Here are the band gap and ionisation energy of 14 films that contain tellurium, as obtained from PBE calculations with CP2K 2026.2. These runs start from structures that had already been relaxed with PBEsol.

```
crystal            crystal structure                    film  band gap (eV)  ionisation energy (eV)
GeSnTe2(11-20)                   R3m                   4.3 Å           0.36                    4.02
Pb5TeS4(110)                    I4/m                  20.1 Å           0.57                    4.21
Ge2Sb2Te5(010)                    Cm                  12.0 Å           0.41                    4.55
GeSn2Te2S(11-20)                P3m1                   8.4 Å           0.64                    4.55
Ge4SnTe4Se(11-20)                R3m                   8.4 Å           0.63                    4.61
Ge4SnTe3Se2(010)                  Cm                   8.2 Å           0.64                    4.62
ReMoTe2S2(110)                  Imm2                  10.0 Å           0.18                    4.69
LiScTe4(001)                  P2_1/c                   3.5 Å           0.15                    4.71
GaInTe5(100)                     I-4                   7.9 Å           1.28                    4.77
Ge4TeSeS2(010)                    Cm                   7.9 Å           0.81                    4.94
Hg5TeSe2S2(100)                 Imm2                   4.3 Å           0.92                    5.11
CdTe(110)                zinc blende                   6.9 Å           1.70                    5.19
ZnGa2TeS3(101)                     –  9 Å, Te at the surface           1.54                    5.35
Zn2TeSe(100)                  Pmn2_1                   6.2 Å           2.24                    5.52
```

The ionisation energy ranges from 4.02 eV for GeSnTe2(11-20) up to 5.52 eV for Zn2TeSe(100). There is a tendency for the band gap to be larger where the ionisation energy is higher.

LiScTe4(001) has a higher ionisation energy than GeSn2Te2S(11-20) (4.71 eV vs. 4.55 eV), yet the band gap of LiScTe4(001) is smaller: 0.15 eV vs. 0.64 eV. LiScTe4(001) and GaInTe5(100) have nearly the same ionisation energy (4.71 eV and 4.77 eV), but clearly different band gaps: 0.15 eV and 1.28 eV. Averaged over the 4 entries that contain tin, the ionisation energy is 4.45 eV. The remaining crystals average 4.90 eV.